# Formation energy and mean nearest-neighbour distance of crystals of space group Imm2

For 8 crystals of space group Imm2, we calculated the formation energy and mean nearest-neighbour distance with HSE06, using the unnamed plane-wave code. The results are collected in the table below. The column for the mean atomic mass is derived from the formula rather than from the calculations.

```json
[
  {"crystal": "TiAu3Pt5", "mean atomic mass (u)": 179, "formation energy (eV/atom)": -0.37, "mean nearest-neighbour distance (Å)": 2.74},
  {"crystal": "Pd3Rh5W", "mean atomic mass (u)": 113, "formation energy (eV/atom)": -0.12, "mean nearest-neighbour distance (Å)": 2.65},
  {"crystal": "Zr3Mn3Ir3Si2Ge", "mean atomic mass (u)": 95, "formation energy (eV/atom)": -0.36, "mean nearest-neighbour distance (Å)": 2.64},
  {"crystal": "ScGa2InSe6", "mean atomic mass (u)": 77, "formation energy (eV/atom)": -0.83, "mean nearest-neighbour distance (Å)": 2.53},
  {"crystal": "Al5CoPd3", "mean atomic mass (u)": 57, "formation energy (eV/atom)": -0.66, "mean nearest-neighbour distance (Å)": 2.49},
  {"crystal": "ScGa2InS6", "mean atomic mass (u)": 49, "formation energy (eV/atom)": -0.97, "mean nearest-neighbour distance (Å)": 2.40},
  {"crystal": "HfTaWC3", "mean atomic mass (u)": 97, "formation energy (eV/atom)": -0.54, "mean nearest-neighbour distance (Å)": 2.21},
  {"crystal": "ScGa2InO6", "mean atomic mass (u)": 40, "formation energy (eV/atom)": -2.31, "mean nearest-neighbour distance (Å)": 1.98}
]
```

As a rule, though not without exceptions, the crystals with the higher mean atomic masses also show the higher formation energies. TiAu3Pt5 runs against this trend. Its mean atomic mass is higher than that of Pd3Rh5W (179 u against 113 u), yet its formation energy is lower (−0.37 eV/atom against −0.12 eV/atom). Taking only the 3 crystals that contain indium, the mean formation energy comes to −1.37 eV/atom. Over all other entries it is −0.41 eV/atom.